For 11 crystals that contain titanium, I computed the Fermi velocity and density of states near the Fermi level with VASP 6.6.1 at the r2SCAN+rVV10 level, and the results are collected in the following table. The crystal structures were relaxed beforehand with a different method, PBE.

```
crystal           mean Fermi velocity (×10⁵ m/s)  DOS within 0.2 eV of the Fermi level (states/eV per atom)
TiCu (R-3m)                                  3.4                                                       1.19
TiSb (NiAs type)                             2.6                                                       0.85
TiGe2 (I4/mmm)                               4.6                                                       0.85
TiCu2Au (F-43m)                              3.4                                                       0.79
TiTaCo2 (P4/mmm)                             2.9                                                       0.76
TiVGe2 (Cmmm)                                3.4                                                       0.64
TiVSi2 (Cmmm)                                3.7                                                       0.59
HfTiSi2 (Cmmm)                               4.2                                                       0.50
TiTaSi2 (Cmmm)                               5.1                                                       0.47
TiNbGe2 (Cmmm)                               4.5                                                       0.46
TiRu (CsCl type)                             7.4                                                       0.22
```

As a tendency, the Fermi velocity and the density of states near the Fermi level run in opposite directions: the crystals whose Fermi velocity is higher mostly have a density of states near the Fermi level that is lower. Compared with TiVGe2, TiGe2 has a higher Fermi velocity, 4.6 ×10⁵ m/s against 3.4 ×10⁵ m/s. Its density of states near the Fermi level, however, is higher: 0.85 states/eV per atom for TiGe2 and 0.64 states/eV per atom for TiVGe2. TiCu has the highest density of states near the Fermi level in the table, at 1.19 states/eV per atom, while TiRu has the lowest, at 0.22 states/eV per atom.